# Results for crystals of three elements: band gaps

The following values are calculated, not measured: band gaps for 9 crystals of three elements, obtained with PBEsol in Quantum ESPRESSO 7.5. These values refer to structures relaxed beforehand with LDA. Unlike the other columns, the mean atomic mass is taken from the formula rather than from any calculation.

| crystal | structure | mean atomic mass (u) | band gap (eV) |
|---|---|---|---|
| Al2InP3 | I-4m2 | 43.6 | 1.43 |
| InAgSn | Cm | 113.8 | 0.00 |
| Mn2CoNi | Pmmm | 56.9 | 0.00 |
| W3MoO12 | Cmmm | 52.5 | 0.25 |
| CaZrO3 | P3m1 | 35.9 | 3.61 |
| WMoN2 | Pmm2 | 77.0 | 0.00 |
| TaNbSb2 | Imm2 | 129.3 | 0.00 |
| Mg5SeS4 | I4/mmm | 32.9 | 2.54 |
| BaTiO3 | R3m | 46.6 | 2.15 |

Of the crystals listed, 3 contain oxygen. Their mean band gap is 2.00 eV, while the others have a mean of 0.66 eV. As a rule, though not without exceptions, a larger band gap goes together with a lower mean atomic mass in this table. One departure from the trend: CaZrO3 has a larger band gap than Mg5SeS4 (3.61 eV versus 2.54 eV), while its mean atomic mass is higher (35.9 u versus 32.9 u).